Density and volume per atom of elemental crystals

Here are 9 elemental crystals. The density and volume per atom in each row come from PBE+D3 calculations run in Quantum ESPRESSO.

<table>
<tr><th>crystal</th><th>structure</th><th>density (g/cm³)</th><th>volume per atom (Å³)</th></tr>
<tr><td>Cu</td><td>fcc</td><td>9.37</td><td>11.26</td></tr>
<tr><td>Cu</td><td>hcp</td><td>9.34</td><td>11.29</td></tr>
<tr><td>Ag</td><td>hcp</td><td>10.67</td><td>16.79</td></tr>
<tr><td>Ag</td><td>fcc</td><td>10.61</td><td>16.89</td></tr>
<tr><td>Au</td><td>fcc</td><td>19.04</td><td>17.17</td></tr>
<tr><td>Sb</td><td>R-3m</td><td>6.56</td><td>30.83</td></tr>
<tr><td>Te</td><td>Cmmm</td><td>6.66</td><td>31.83</td></tr>
<tr><td>Te</td><td>Pm-3m</td><td>6.65</td><td>31.86</td></tr>
<tr><td>Te</td><td>P3_121</td><td>6.43</td><td>32.94</td></tr>
</table>

- The volume per atom ranges from 11.26 Å³ for Cu (fcc) up to 32.94 Å³ for Te (P3_121).
- Crystals with a higher density mostly have a smaller volume per atom.
- Compare Au and Cu (fcc). The density of Au is higher, 19.04 g/cm³ against 9.37 g/cm³, but its volume per atom is larger: 17.17 Å³ against 11.26 Å³.
- Why is Au denser than Cu (fcc) when its atoms take up more room? Density is mean atomic mass divided by volume per atom. The mean atomic mass of Au is 197 u, against 64 u for Cu (fcc), and that difference outweighs the larger volume.
- Ag (fcc) against Cu (hcp) is another exception. Ag (fcc) has the higher density, 10.61 g/cm³ against 9.34 g/cm³, yet its volume per atom is larger: 16.89 Å³ against 11.29 Å³.
- Ag (fcc) has the larger volume per atom, yet it is the denser of the two. The reason is mass: its atoms weigh 108 u on average, against 64 u for Cu (hcp). Density is mean atomic mass over volume per atom, so the heavier atoms more than make up for the extra volume.
- If we group by whether the crystals contain tellurium, the 3 that do average 32.21 Å³ in volume per atom, and the others 17.37 Å³.